## Films with (010) faces, computed mean nearest-neighbour distance and surface energy

Below are 14 films with (010) faces. For each, mean nearest-neighbour distance and surface energy were calculated with EAM, using LAMMPS 22 Jul 2025.

| crystal | crystal structure | film | mean nearest-neighbour distance (Å) | surface energy (J/m²) |
|---|---|---|---|---|
| Fe3Co(010) | Cmmm | 8.1 Å | 2.448 | 1.6 |
| FeCo2Pt(010) | C2/m | 5.2 Å | 2.474 | 2.6 |
| Al2Cu(010) | Cmcm | 11.7 Å | 2.630 | 1.3 |
| TaMo4(010) | Fmmm | 4.5 Å | 2.698 | 2.1 |
| TiMo4(010) | Fmmm | 4.5 Å | 2.708 | 2.0 |
| WMo3(010) | Cmmm | 8.9 Å | 2.710 | 2.3 |
| WMo(010) | Cmmm | 6.7 Å | 2.715 | 2.4 |
| W5Mo(010) | Cmmm | 9.0 Å | 2.718 | 2.5 |
| W2Mo(010) | Cmmm | 4.8 Å | 2.727 | 2.7 |
| Ta3Mo2(010) | Fmmm | 4.6 Å | 2.728 | 2.0 |
| Ta2W3Mo(010) | Cmm2 | 9.1 Å | 2.741 | 2.3 |
| TaWMo(010) | Cmmm | 20.3 Å | 2.750 | 2.3 |
| TaMo(010) | Cmmm | 13.8 Å | 2.754 | 2.2 |
| TiTa(010) | Cmmm | 9.3 Å | 2.802 | 1.7 |

In this table, the mean nearest-neighbour distance does not follow the surface energy in any clear way. The mean nearest-neighbour distance is largest for TiTa(010) (2.802 Å) and smallest for Fe3Co(010) (2.448 Å).